For this exercise we calculated the density of states near the Fermi level and product of resistivity and mean free path of 8 crystals of two elements with PBE, using FLEUR, and collected the results in the table. The crystal structures had been relaxed with PBEsol before these calculations. No calculation is behind the mean atomic mass. The formula of each crystal determines it.

| crystal | structure | DOS within 0.2 eV of the Fermi level (states/eV per atom) | resistivity × mean free path (×10⁻¹⁶ Ω m²) | mean atomic mass (u) |
|---|---|---|---|---|
| ZrC | rock salt | 0.15 | 31.418 | 52 |
| NiRu | R-3m | 1.30 | 4.604 | 80 |
| NbRh | P4/mmm | 0.81 | 5.632 | 98 |
| ZnPt | WC type | 0.49 | 7.445 | 130 |
| NiH | rock salt | 0.40 | 6.907 | 30 |
| TiH2 | fluorite | 0.57 | 10.673 | 17 |
| ZrB | rock salt | 0.58 | 7.170 | 51 |
| ReW | CsCl type | 0.85 | 4.882 | 185 |

In most cases, the crystal with the larger product of resistivity and mean free path has the lower density of states near the Fermi level. The tendency does not hold for TiH2 and NiH. The product of resistivity and mean free path of TiH2 is larger, 10.673 ×10⁻¹⁶ Ω m² against 6.907 ×10⁻¹⁶ Ω m², but its density of states near the Fermi level, 0.57 states/eV per atom, is higher than that of NiH, 0.40 states/eV per atom. The product of resistivity and mean free path ranges from 4.604 ×10⁻¹⁶ Ω m² for NiRu to 31.418 ×10⁻¹⁶ Ω m² for ZrC.